We calculated the surface energy and density of states near the Fermi level of 13 films that contain nitrogen with PBE, using VASP 6.6.1, and the results are given below.

| crystal | crystal structure | film | surface energy (J/m²) | DOS within 0.2 eV of the Fermi level (states/eV per atom) |
|---|---|---|---|---|
| Zr2HfCN2(010) | Imm2 | 9.2 Å | 1.44 | 0.209 |
| ZrHf2CN2(001) | I4/mmm | 20.8 Å | 1.27 | 0.244 |
| Ti2NbN3(001) | I4/mmm | 12.9 Å | 1.31 | 0.486 |
| ScHf4N5(001) | I4/m | 4.5 Å | 1.52 | 0.503 |
| ZrHf3N4(11-20) | R-3m | 8.0 Å | 2.68 | 0.513 |
| VWN2(11-20) | P-6m2 | 7.1 Å | 2.51 | 0.525 |
| Zr2Ti2NbN5(100) | C2/m | 9.1 Å | 2.50 | 0.561 |
| NbWCN(11-20) | P3m1 | 5.9 Å | 3.13 | 0.633 |
| NbMoCN(11-20) | P6_3mc | 7.3 Å | 2.88 | 0.664 |
| HfVN2(001) | Pmmn | 5.1 Å | 2.31 | 0.762 |
| NbVCN(11-20) | P3m1 | 5.8 Å | 2.52 | 0.776 |
| ZrTi7N4(010) | Amm2 | 10.5 Å | 2.25 | 0.829 |
| Ta2WCN2(010) | Amm2 | 4.6 Å | 3.22 | 0.983 |

The density of states near the Fermi level ranged from 0.209 states/eV per atom for Zr2HfCN2(010) to 0.983 states/eV per atom for Ta2WCN2(010). Crystals with a higher surface energy mostly had a higher density of states near the Fermi level as well. One exception was ZrHf3N4(11-20): its surface energy was higher than that of ZrTi7N4(010) (2.68 J/m² against 2.25 J/m²), yet its density of states near the Fermi level was lower (0.513 states/eV per atom against 0.829 states/eV per atom).